## Crystals of space group C2/m compared by effective hole mass and formation energy

For 7 crystals of space group C2/m, the effective hole mass and formation energy were calculated with PBE, using CP2K 2026.2, and the results are collected in the following table. Of the quantities listed, only the mean atomic mass is independent of the calculations, since it is fixed by the formula.

\begin{tabular}{lrrr}
\hline
crystal & hole mass (mₑ) & formation energy (eV/atom) & mean atomic mass (u) \\
\hline
TaPb2BiS6 & 0.40 & -0.55 & 100 \\
MgHfZnSe4 & 0.38 & -0.98 & 83 \\
Sc3AlGa2N6 & 0.61 & -1.12 & 32 \\
Cs2LaYZn2Te6 & 0.40 & -1.16 & 116 \\
In2Ge2O7 & 1.22 & -1.52 & 44 \\
Rb2LaLuS4 & 0.61 & -1.88 & 77 \\
Zr3HfO8 & 1.95 & -3.42 & 48 \\
\hline
\end{tabular}

As a rule, though with some exceptions, the crystals with a larger effective hole mass are those with a lower formation energy. TaPb2BiS6 departs from this tendency. Its effective hole mass is larger than that of MgHfZnSe4 (0.40 mₑ against 0.38 mₑ), yet its formation energy is higher (−0.55 eV/atom against −0.98 eV/atom). Within this set, the highest formation energy belongs to TaPb2BiS6 (−0.55 eV/atom), while the lowest formation energy is found for Zr3HfO8 (−3.42 eV/atom).